## Work function and surface energy of selected films with (10-10) faces

Using GPAW 26.7.0 with local orbitals at the PBEsol level, the work function and surface energy were obtained for 9 films with (10-10) faces. They are listed below.

```
crystal            crystal structure    film  work function (eV)  surface energy (J/m²)
Ga2InTl3C3(10-10)              P-62m  21.4 Å                3.77                  1.078
Cd(10-10)                        hcp  15.2 Å                4.12                  0.745
Sn3Te2Se(10-10)                P-3m1   3.8 Å                4.13                  0.620
CoSn(10-10)                   P6/mmm  10.5 Å                4.16                  1.876
Ta2GaC(10-10)               P6_3/mmc  13.4 Å                4.29                  3.194
PdBi(10-10)                NiAs type  11.1 Å                4.31                  0.898
MnBi(10-10)                NiAs type  14.6 Å                4.32                  0.875
In3Sb2As(10-10)                P-3m1  14.2 Å                4.36                  0.610
TaN(10-10)                 NiAs type   7.5 Å                4.44                  2.733
```

The extremes of work function are TaN(10-10) with 4.44 eV and Ga2InTl3C3(10-10) with 3.77 eV. In this table the work function and the surface energy show no clear relation. Compare Ta2GaC(10-10) and PdBi(10-10): the work function is 4.29 eV and 4.31 eV, practically the same, but the surface energy is 3.194 J/m² and 0.898 J/m².